Table of crystals of space group R3m with transverse speed of sound and formation energy

The table lists transverse speed of sound and formation energy for 6 crystals of space group R3m. We compute all values with rev-vdW-DF2 in CP2K.

| crystal | transverse speed of sound (km/s) | formation energy (eV/atom) |
|---|---|---|
| Ge3C | 3.08 | 0.5744 |
| GeSnTeSe | 1.96 | -0.3258 |
| LiCSN | 1.89 | -0.4184 |
| ZnCd3Se3S | 1.77 | -0.6499 |
| GeSnS2 | 2.16 | -0.4644 |
| Ge4SeS3 | 2.43 | -0.4039 |

The transverse speed of sound and the formation energy tend to rise together here: a higher transverse speed of sound usually comes with a higher formation energy. GeSnS2 and GeSnTeSe do not fit the tendency. With the higher transverse speed of sound (2.16 km/s against 1.96 km/s), GeSnS2 still has the lower formation energy (-0.4644 eV/atom against -0.3258 eV/atom). Among these crystals, Ge3C shows the highest transverse speed of sound (3.08 km/s), while ZnCd3Se3S shows the lowest (1.77 km/s).